Table of lattice parameter b and formation energy for crystals of space group P2

Below are 13 crystals of space group P2. For each, the table gives lattice parameter b and formation energy as calculated with PET-OMat-S+D3(BJ) in UPET.

| crystal | b (Å) | formation energy (eV/atom) |
|---|---|---|
| WMoSi4 | 6.539 | -0.495 |
| TaSbCl8 | 7.413 | -1.436 |
| TaBiCl8 | 7.598 | -1.468 |
| TaInCl8 | 7.812 | -1.501 |
| TaGaCl8 | 8.175 | -1.529 |
| YTaBr8 | 7.806 | -1.552 |
| HfSnCl8 | 7.405 | -1.679 |
| TaAlCl8 | 8.185 | -1.683 |
| HfVCl8 | 7.239 | -1.759 |
| ScTaCl8 | 7.287 | -1.900 |
| YTaCl8 | 7.430 | -1.958 |
| HfTiCl8 | 7.326 | -1.992 |
| ZrHfCl8 | 7.410 | -2.127 |

The highest formation energy is that of WMoSi4, at -0.495 eV/atom. The lowest formation energy is that of ZrHfCl8, at -2.127 eV/atom. Formation energy says little about lattice parameter b in this set. No clear pattern shows.